## Product of resistivity and mean free path and formation energy of crystals that contain vanadium: calculated values

For 11 crystals that contain vanadium, I calculated the product of resistivity and mean free path and formation energy with PBEsol in the unnamed code. The results are in the table below.

<table>
<tr><th>crystal</th><th>structure</th><th>resistivity × mean free path (×10⁻¹⁶ Ω m²)</th><th>formation energy (eV/atom)</th></tr>
<tr><td>TiV2CN2</td><td>P-6m2</td><td>10.7</td><td>-1.03</td></tr>
<tr><td>ZrTiVC2</td><td>R3m</td><td>12.7</td><td>-0.62</td></tr>
<tr><td>HfTaVC2</td><td>R3m</td><td>20.2</td><td>-0.62</td></tr>
<tr><td>NbVBC</td><td>P3m1</td><td>7.8</td><td>-0.57</td></tr>
<tr><td>Nb2VC3</td><td>P-3m1</td><td>8.7</td><td>-0.56</td></tr>
<tr><td>V2GeC</td><td>C2/m</td><td>7.6</td><td>-0.50</td></tr>
<tr><td>VWCN</td><td>R3m</td><td>8.9</td><td>-0.44</td></tr>
<tr><td>ZrVWC2</td><td>R3m</td><td>15.0</td><td>-0.43</td></tr>
<tr><td>VSiGe</td><td>P4/nmm</td><td>12.6</td><td>-0.36</td></tr>
<tr><td>V5Ru</td><td>Cmmm</td><td>6.2</td><td>-0.22</td></tr>
<tr><td>V2Sn</td><td>I4/mmm</td><td>12.7</td><td>-0.12</td></tr>
</table>

The formation energy is highest for V2Sn and lowest for TiV2CN2, at -0.12 eV/atom and -1.03 eV/atom. Across these crystals, the product of resistivity and mean free path and the formation energy vary without any clear relation to each other. Of the crystals in the table, 8 contain carbon. Their mean formation energy is -0.60 eV/atom, while that of the others is -0.23 eV/atom.